### Density and lattice parameter a for a set of crystals of space group I-42m that contain nitrogen

Calculations with PET-OMAD-S in UPET gave the density and lattice parameter a of 10 crystals of space group I-42m that contain nitrogen, which are listed in the table. Unlike the other columns, the mean atomic mass came directly from the formula of each crystal. Whether every crystal in this data set can be made was not shown by these calculations. Some are known only on paper.

```json
[
  {"crystal": "GaAl3N4", "density (g/cm³)": 4.005, "a (Å)": 4.409, "mean atomic mass (u)": 25.84},
  {"crystal": "Al4AsPN2", "density (g/cm³)": 3.297, "a (Å)": 4.950, "mean atomic mass (u)": 30.23},
  {"crystal": "MgGa2SiN4", "density (g/cm³)": 4.678, "a (Å)": 4.549, "mean atomic mass (u)": 30.98},
  {"crystal": "Ga3AlN4", "density (g/cm³)": 5.438, "a (Å)": 4.468, "mean atomic mass (u)": 36.52},
  {"crystal": "Al4As3N", "density (g/cm³)": 3.812, "a (Å)": 5.353, "mean atomic mass (u)": 43.34},
  {"crystal": "Ga4AsPN2", "density (g/cm³)": 5.401, "a (Å)": 5.023, "mean atomic mass (u)": 51.60},
  {"crystal": "Ga4SbPN2", "density (g/cm³)": 5.640, "a (Å)": 5.112, "mean atomic mass (u)": 57.45},
  {"crystal": "Al4Ga4Sb6PN", "density (g/cm³)": 4.865, "a (Å)": 5.814, "mean atomic mass (u)": 72.65},
  {"crystal": "In4AsPN2", "density (g/cm³)": 5.976, "a (Å)": 5.474, "mean atomic mass (u)": 74.15},
  {"crystal": "CsRbHf2Cu2N4", "density (g/cm³)": 6.823, "a (Å)": 5.281, "mean atomic mass (u)": 75.85}
]
```

A higher mean atomic mass tended to go with a larger lattice parameter a in this table. Ga3AlN4 and Al4AsPN2 did not fit this. The mean atomic mass of Ga3AlN4 was higher (36.52 u against 30.23 u), but its lattice parameter a, 4.468 Å, was smaller than the 4.950 Å of Al4AsPN2. Ga4SbPN2 compared with Al4As3N is an exception too. Although the mean atomic mass of Ga4SbPN2 is higher (57.45 u against 43.34 u), its lattice parameter a is smaller: 5.112 Å against 5.353 Å. For the series Al4AsPN2 4.950 Å, Ga4AsPN2 5.023 Å, In4AsPN2 5.474 Å, where one element was replaced by the next heavier one in its group each time, the lattice parameter a rose throughout. Of all entries, Al4Ga4Sb6PN had the largest lattice parameter a, at 5.814 Å, and GaAl3N4 the smallest, at 4.409 Å.